In this section I turn to 12 crystals that contain silver. Their net spin moment per atom and formation energy, as listed below, come from calculations with r2SCAN that I carried out in VASP. Note that only the mean atomic mass is not calculated here: it is determined by the formula.

```json
[
  {"crystal": "Ti2Cu5AgMo2", "structure": "P4mm", "mean atomic mass (u)": 71, "net moment per atom (μB)": 0.07, "formation energy (eV/atom)": 0.0800},
  {"crystal": "VInAgF6", "structure": "F-43m", "mean atomic mass (u)": 43, "net moment per atom (μB)": 0.11, "formation energy (eV/atom)": -2.3938},
  {"crystal": "Ti2Nb2Cu5Ag", "structure": "P4mm", "mean atomic mass (u)": 71, "net moment per atom (μB)": 0.12, "formation energy (eV/atom)": 0.0467},
  {"crystal": "CoNi3Cu8Ag4", "structure": "P3m1", "mean atomic mass (u)": 73, "net moment per atom (μB)": 0.21, "formation energy (eV/atom)": 0.1862},
  {"crystal": "CoAg2SiTe4", "structure": "I-4", "mean atomic mass (u)": 102, "net moment per atom (μB)": 0.38, "formation energy (eV/atom)": -0.1067},
  {"crystal": "CoAg2Sn", "structure": "Heusler", "mean atomic mass (u)": 98, "net moment per atom (μB)": 0.44, "formation energy (eV/atom)": 0.4396},
  {"crystal": "CoNi3Ag4", "structure": "R3m", "mean atomic mass (u)": 83, "net moment per atom (μB)": 0.46, "formation energy (eV/atom)": 0.2937},
  {"crystal": "CoAg2Bi", "structure": "Heusler", "mean atomic mass (u)": 121, "net moment per atom (μB)": 0.50, "formation energy (eV/atom)": 0.4676},
  {"crystal": "Ag4Mo", "structure": "I4/m", "mean atomic mass (u)": 105, "net moment per atom (μB)": 0.61, "formation energy (eV/atom)": 0.4783},
  {"crystal": "CoCuAgIr", "structure": "P3m1", "mean atomic mass (u)": 106, "net moment per atom (μB)": 0.66, "formation energy (eV/atom)": 0.1599},
  {"crystal": "CoAg", "structure": "R-3m", "mean atomic mass (u)": 83, "net moment per atom (μB)": 0.91, "formation energy (eV/atom)": 0.4053},
  {"crystal": "MnAg2Sn", "structure": "Heusler", "mean atomic mass (u)": 97, "net moment per atom (μB)": 1.08, "formation energy (eV/atom)": 0.0773}
]
```

Looking down the table, I see that the crystals with a larger net spin moment per atom mostly show a higher mean atomic mass too. A counterexample: MnAg2Sn (net spin moment per atom 1.08 μB, mean atomic mass 97 u) and CoAg2Bi (net spin moment per atom 0.50 μB, mean atomic mass 121 u). The net spin moment per atom of MnAg2Sn is larger, yet its mean atomic mass is lower.